## Minimum optical phonon frequency and bulk modulus across a set of crystals of four elements

The table below lists the minimum optical phonon frequency and bulk modulus of 8 crystals of four elements, which I calculated with PET-OMat-S in UPET.

\begin{tabular}{lrrr}
\hline
crystal & structure & min. optical phonon at Γ (cm⁻¹) & bulk modulus (GPa) \\
\hline
Li4SiGeS6 & P1 & 84.54 & 33.9 \\
MgPbAsP & I2\_12\_12\_1 & 47.67 & 42.3 \\
YScGaAu & F-43m & 38.04 & 79.0 \\
Zr3TiAl3Sn & Pm & 72.05 & 101.4 \\
Li4ScNbN4 & P2/m & -181.54 & 122.6 \\
Hf2CoCuGe2 & R3m & 94.82 & 132.3 \\
Sc3Al2InN6 & P31m & 143.08 & 145.6 \\
Pt3RuSi3Ge & Pm & 46.35 & 177.5 \\
\hline
\end{tabular}

Across these crystals, knowing the bulk modulus told little about the minimum optical phonon frequency. Sc3Al2InN6 had the highest minimum optical phonon frequency in the table (143.08 cm⁻¹), and Li4ScNbN4 had the lowest minimum optical phonon frequency (-181.54 cm⁻¹). Negative entries in the phonon frequency table were imaginary frequencies. Where they appeared, the structure was not stable in the form that was computed. The calculations did not establish that every crystal here can be made. Several are known only on paper.